## Table of maximum shift of a host atom, density of states near the Fermi level and outward shift of the neighbours for nitrogen vacancies

For 13 nitrogen vacancies, we calculated the maximum shift of a host atom, density of states near the Fermi level and outward shift of the neighbours with r2SCAN, running the unnamed code. Here is what came out.

```
crystal     crystal structure                                                                 defect  max. shift of a host atom (Å)  DOS within 0.4 eV of the Fermi level (states/eV per atom)  mean outward shift of neighbours (Å)
Ti5Ge3N              P6_3/mcm                                            N vacancy, cell of 35 atoms                           0.10                                                       0.59                                  0.10
Zr6CN3                     R3                              N vacancy (site 1 of 3), cell of 29 atoms                           0.07                                                       0.58                                  0.07
ZrTi4N5                  I4/m                    N vacancy (next to 5 Ti and 1 Zr), cell of 29 atoms                           0.10                                                       0.44                                  0.08
ZrHfTi2N4                C2/m              N vacancy (next to 2 Hf, 3 Ti and 1 Zr), cell of 31 atoms                           0.11                                                       0.39                                  0.06
NbMoN2                   Pmm2                    N vacancy (next to 2 Mo and 4 Nb), cell of 31 atoms                           0.03                                                       0.37                                  0.00
TaWMo2N4                P-6m2                    N vacancy (next to 3 Mo and 3 Ta), cell of 31 atoms                           0.06                                                       0.37                                  0.01
ZrHf2NbN4                Cmmm              N vacancy (next to 4 Hf, 1 Nb and 1 Zr), cell of 31 atoms                           0.14                                                       0.33                                 -0.02
ZrHf5TiN7                 R3m                              N vacancy (site 5 of 7), cell of 41 atoms                           0.04                                                       0.33                                  0.02
In2CN                    R-3m                                            N vacancy, cell of 27 atoms                           0.15                                                       0.32                                  0.15
ZrTa2Nb3N6                 Cm                    N vacancy (next to 3 Nb and 3 Ta), cell of 35 atoms                           0.04                                                       0.30                                 -0.01
HfN                 rock salt                                            N vacancy, cell of 31 atoms                           0.04                                                       0.30                                 -0.04
TaN                   WC type  N vacancy, −2.4% biaxial strain in the (0001) plane, cell of 35 atoms                           0.04                                                       0.14                                  0.01
In6PN5                   P3m1                              N vacancy (site 4 of 5), cell of 35 atoms                           0.10                                                       0.12                                 -0.06
```

On the whole, the density of states near the Fermi level follows the outward shift of the neighbours upward, although some crystals may not fit the trend. A case that breaks the pattern is the N vacancy in In2CN next to the N vacancy in ZrHfTi2N4. Its outward shift of the neighbours is larger, 0.15 Å compared with 0.06 Å, and still its density of states near the Fermi level is lower, 0.32 states/eV per atom compared with 0.39 states/eV per atom. The outward shift of the neighbours ranges from -0.06 Å for the N vacancy in In6PN5 up to 0.15 Å for the N vacancy in In2CN. For the 4 crystals that contain titanium, the outward shift of the neighbours comes to 0.07 Å on average, against 0.01 Å for the remaining ones.